**Results for crystals of space group P6_222: elastic constant C44, elastic constant C13 and Young's modulus**

The table lists the elastic constant C44, elastic constant C13 and Young's modulus of 11 crystals of space group P6_222, calculated with MACE-MPA-0 in MACE.

```
crystal  C44 (GPa)  C13 (GPa)  Young's modulus (GPa)
NbSi2        128.8      155.2                    338
Mg2Co         16.5       37.6                     65
VSi2         131.8      129.3                    366
MoSi2        173.1      168.5                    427
Mg2Pd         16.0       38.8                     66
MoPb2         36.1       69.4                     81
MoSn2         48.4       74.3                    128
CaSeO4        25.9       36.8                     73
TiSi2        109.3      106.1                    283
CrSi2        144.7      136.0                    340
LaAl2C        18.4       54.2                     40
```

Crystals with a higher elastic constant C13 tend to have a higher elastic constant C44 as well, though not without exceptions. One departure from this is found for Mg2Pd compared with CaSeO4. The elastic constant C13 is higher for Mg2Pd (38.8 GPa against 36.8 GPa), but the elastic constant C44 is lower (16.0 GPa against 25.9 GPa). Among the 5 crystals that contain silicon, the elastic constant C13 averages 139.0 GPa, against 51.9 GPa among the others. The highest elastic constant C13 in the table is found for MoSi2 (168.5 GPa), the lowest for CaSeO4 (36.8 GPa).